## Computed effective electron mass, lattice parameter a and elastic constant C33 for crystals of space group P-4m2 that contain arsenic

For 8 crystals of space group P-4m2 that contain arsenic, the effective electron mass, lattice parameter a and elastic constant C33 were calculated in VASP 6.6.1 with PBEsol, and the table collects the results.

| crystal | electron mass (mₑ) | a (Å) | C33 (GPa) |
|---|---|---|---|
| B2AsP | 0.335 | 3.2852 | 308.8 |
| Al3CuAs2S2 | 0.195 | 3.8856 | 108.2 |
| Al3CuAs2Se2 | 0.121 | 3.9733 | 100.1 |
| Al4As3P | 0.302 | 3.9807 | 112.1 |
| AlGa2InAs4 | 0.030 | 4.0806 | 100.5 |
| Al2Ga2SbAs3 | 0.064 | 4.1002 | 100.1 |
| Al3InSb2As2 | 0.079 | 4.2642 | 84.4 |
| Al4Bi2SbAs | 0.032 | 4.3393 | 76.1 |

- The elastic constant C33 ranged from 76.1 GPa for Al4Bi2SbAs to 308.8 GPa for B2AsP.
- Crystals with a higher elastic constant C33 mostly had a smaller lattice parameter a.
- A counterexample was AlGa2InAs4 compared with Al3CuAs2Se2. Its elastic constant C33 of 100.5 GPa exceeded the 100.1 GPa of Al3CuAs2Se2, but its lattice parameter a of 4.0806 Å was larger than the 3.9733 Å of Al3CuAs2Se2.